### Mean nearest-neighbour distance, transverse speed of sound, formation energy and Young's modulus across crystals that contain selenium

The table lists the mean nearest-neighbour distance, transverse speed of sound, formation energy and Young's modulus of 20 crystals that contain selenium, calculated with PBEsol in the unnamed plane-wave code.

```json
[
  {"crystal": "WPbSe4", "structure": "I4_1/a", "mean nearest-neighbour distance (Å)": 2.4428, "transverse speed of sound (km/s)": 1.102, "formation energy (eV/atom)": -0.174, "Young's modulus (GPa)": 24},
  {"crystal": "Li2In4Bi2Se3S", "structure": "C2", "mean nearest-neighbour distance (Å)": 2.5808, "transverse speed of sound (km/s)": 1.540, "formation energy (eV/atom)": -0.490, "Young's modulus (GPa)": 35},
  {"crystal": "In2SeS", "structure": "P4/mmm", "mean nearest-neighbour distance (Å)": 2.8365, "transverse speed of sound (km/s)": 1.843, "formation energy (eV/atom)": -0.441, "Young's modulus (GPa)": 56},
  {"crystal": "Cu3AsSeS3", "structure": "R3m", "mean nearest-neighbour distance (Å)": 2.2689, "transverse speed of sound (km/s)": 2.254, "formation energy (eV/atom)": -0.208, "Young's modulus (GPa)": 68},
  {"crystal": "Cd2Hg2Te3Se", "structure": "P3m1", "mean nearest-neighbour distance (Å)": 2.7512, "transverse speed of sound (km/s)": 1.388, "formation energy (eV/atom)": -0.263, "Young's modulus (GPa)": 36},
  {"crystal": "Pb4Te3Se", "structure": "R3m", "mean nearest-neighbour distance (Å)": 3.0674, "transverse speed of sound (km/s)": 1.650, "formation energy (eV/atom)": -0.396, "Young's modulus (GPa)": 56},
  {"crystal": "InSe", "structure": "Pnnm", "mean nearest-neighbour distance (Å)": 2.6442, "transverse speed of sound (km/s)": 1.742, "formation energy (eV/atom)": -0.469, "Young's modulus (GPa)": 48},
  {"crystal": "BaSe3", "structure": "P4/mbm", "mean nearest-neighbour distance (Å)": 2.8332, "transverse speed of sound (km/s)": 2.231, "formation energy (eV/atom)": -1.051, "Young's modulus (GPa)": 74},
  {"crystal": "Al2TeSeS", "structure": "Cc", "mean nearest-neighbour distance (Å)": 2.3720, "transverse speed of sound (km/s)": 2.233, "formation energy (eV/atom)": -0.776, "Young's modulus (GPa)": 45},
  {"crystal": "ZnCd3HgSe5", "structure": "Cm", "mean nearest-neighbour distance (Å)": 2.5589, "transverse speed of sound (km/s)": 1.669, "formation energy (eV/atom)": -0.507, "Young's modulus (GPa)": 46},
  {"crystal": "AlCd2AuSe4", "structure": "I-42m", "mean nearest-neighbour distance (Å)": 2.4870, "transverse speed of sound (km/s)": 1.609, "formation energy (eV/atom)": -0.503, "Young's modulus (GPa)": 44},
  {"crystal": "AlAgHg2Se4", "structure": "I-42m", "mean nearest-neighbour distance (Å)": 2.4966, "transverse speed of sound (km/s)": 1.550, "formation energy (eV/atom)": -0.385, "Young's modulus (GPa)": 44},
  {"crystal": "Cd4HgTe4Se", "structure": "Imm2", "mean nearest-neighbour distance (Å)": 2.7411, "transverse speed of sound (km/s)": 1.507, "formation energy (eV/atom)": -0.352, "Young's modulus (GPa)": 38},
  {"crystal": "Zn2Cd2SeS3", "structure": "R3m", "mean nearest-neighbour distance (Å)": 2.4171, "transverse speed of sound (km/s)": 2.162, "formation energy (eV/atom)": -0.676, "Young's modulus (GPa)": 61},
  {"crystal": "Hg4SeS3", "structure": "Cm", "mean nearest-neighbour distance (Å)": 2.5549, "transverse speed of sound (km/s)": 1.393, "formation energy (eV/atom)": -0.195, "Young's modulus (GPa)": 41},
  {"crystal": "GeSn3Se8", "structure": "C2", "mean nearest-neighbour distance (Å)": 2.4740, "transverse speed of sound (km/s)": 1.269, "formation energy (eV/atom)": -0.255, "Young's modulus (GPa)": 20},
  {"crystal": "In2SeS2", "structure": "Cc", "mean nearest-neighbour distance (Å)": 2.4890, "transverse speed of sound (km/s)": 1.645, "formation energy (eV/atom)": -0.542, "Young's modulus (GPa)": 32},
  {"crystal": "Cd3HgSe3S", "structure": "R3m", "mean nearest-neighbour distance (Å)": 2.5756, "transverse speed of sound (km/s)": 1.590, "formation energy (eV/atom)": -0.485, "Young's modulus (GPa)": 42},
  {"crystal": "Zn6Se5S", "structure": "C2/m", "mean nearest-neighbour distance (Å)": 2.5673, "transverse speed of sound (km/s)": 2.505, "formation energy (eV/atom)": -0.431, "Young's modulus (GPa)": 103},
  {"crystal": "Ge3SnSe8", "structure": "C2", "mean nearest-neighbour distance (Å)": 2.3862, "transverse speed of sound (km/s)": 1.428, "formation energy (eV/atom)": -0.234, "Young's modulus (GPa)": 25}
]
```

Crystals with a higher transverse speed of sound tend to have a higher Young's modulus as well. The tendency does not hold for In2SeS2 compared with Hg4SeS3. Although the transverse speed of sound of In2SeS2 is higher, 1.645 km/s as opposed to 1.393 km/s, its Young's modulus of 32 GPa is lower than the 41 GPa of Hg4SeS3. Al2TeSeS and Pb4Te3Se also do not follow the trend. The transverse speed of sound is higher for Al2TeSeS (2.233 km/s) than for Pb4Te3Se (1.650 km/s), while the Young's modulus of Al2TeSeS (45 GPa) is lower than that of Pb4Te3Se (56 GPa).